## Calculated longitudinal speed of sound, transverse speed of sound and Poisson's ratio of crystals of two elements

To get a feel for how such data can be read, we start from a table of 9 crystals of two elements. Their longitudinal speed of sound, transverse speed of sound and Poisson's ratio were calculated with revPBE in the unnamed plane-wave code.

```
crystal             longitudinal speed of sound (km/s)  transverse speed of sound (km/s)  Poisson's ratio
TiN (rock salt)                                   9.82                             5.872             0.22
VN (rock salt)                                    9.16                             5.066             0.28
ZrN (rock salt)                                   7.81                             4.503             0.25
CrN (rock salt)                                   7.67                             4.345             0.26
TaIr3 (Cu3Au type)                                5.34                             3.155             0.23
ZrIr3 (Cu3Au type)                                5.12                             2.916             0.26
FeIr3 (Cu3Au type)                                5.10                             2.900             0.26
TaN (rock salt)                                   5.56                             2.641             0.35
ScIr3 (Cu3Au type)                                4.79                             2.581             0.30
```

There is a clear trend between the transverse speed of sound and the longitudinal speed of sound. On the whole, the crystals with a higher transverse speed of sound also show a higher longitudinal speed of sound. We should not expect the rule to hold for every pair. For ZrIr3 and TaN, the transverse speed of sound values are 2.916 km/s and 2.641 km/s, so ZrIr3 has the higher one, but the longitudinal speed of sound values are 5.12 km/s and 5.56 km/s, and the longitudinal speed of sound of ZrIr3 is lower. If we sort the table by longitudinal speed of sound, TiN comes out on top with 9.82 km/s, and ScIr3 sits at the bottom with 4.79 km/s.